## Calculated density, elastic constant C33, elastic constant C12 and elastic constant C11 of crystals of space group P3m1 that contain nitrogen

Below are the density, elastic constant C33, elastic constant C12 and elastic constant C11 of 9 crystals of space group P3m1 that contain nitrogen. All values come from SevenNet-0 calculations run in SevenNet 0.13.0.

```json
[
  {"crystal": "AlGa3In2N6", "density (g/cm³)": 5.9, "C33 (GPa)": 300.65, "C12 (GPa)": 120, "C11 (GPa)": 262},
  {"crystal": "TaMo3CN3", "density (g/cm³)": 8.7, "C33 (GPa)": 438.22, "C12 (GPa)": 205, "C11 (GPa)": 270},
  {"crystal": "TiNbWN3", "density (g/cm³)": 9.8, "C33 (GPa)": 357.85, "C12 (GPa)": 270, "C11 (GPa)": 419},
  {"crystal": "Ta2NbCN2", "density (g/cm³)": 12.1, "C33 (GPa)": 693.34, "C12 (GPa)": 167, "C11 (GPa)": 436},
  {"crystal": "AlGa2N3", "density (g/cm³)": 5.1, "C33 (GPa)": 367.20, "C12 (GPa)": 127, "C11 (GPa)": 345},
  {"crystal": "AlB3P2N2", "density (g/cm³)": 3.1, "C33 (GPa)": 370.59, "C12 (GPa)": 239, "C11 (GPa)": 217},
  {"crystal": "TiNbCrN3", "density (g/cm³)": 6.6, "C33 (GPa)": 158.87, "C12 (GPa)": 212, "C11 (GPa)": 285},
  {"crystal": "TaWCN", "density (g/cm³)": 14.8, "C33 (GPa)": 559.18, "C12 (GPa)": 285, "C11 (GPa)": 462},
  {"crystal": "TiNbMoN3", "density (g/cm³)": 7.5, "C33 (GPa)": 208.69, "C12 (GPa)": 194, "C11 (GPa)": 338}
]
```

For elastic constant C11, the range runs from 217 GPa for AlB3P2N2 up to 462 GPa for TaWCN. As a rule, a higher elastic constant C11 goes along with a higher density in this table. For AlGa2N3 and TaMo3CN3, things go the other way: AlGa2N3 leads in elastic constant C11 with 345 GPa against 270 GPa, but its density is lower, at 5.1 g/cm³ compared with 8.7 g/cm³. With one element moving down its group, the elastic constant C11 rises throughout: TiNbCrN3 285 GPa, TiNbMoN3 338 GPa, TiNbWN3 419 GPa. Taking the 3 crystals that contain aluminium separately, their mean elastic constant C11 is 275 GPa, and that of the others 368 GPa.

From calculations of this kind alone, it cannot be said whether every one of these crystals can be made. Some exist only on paper.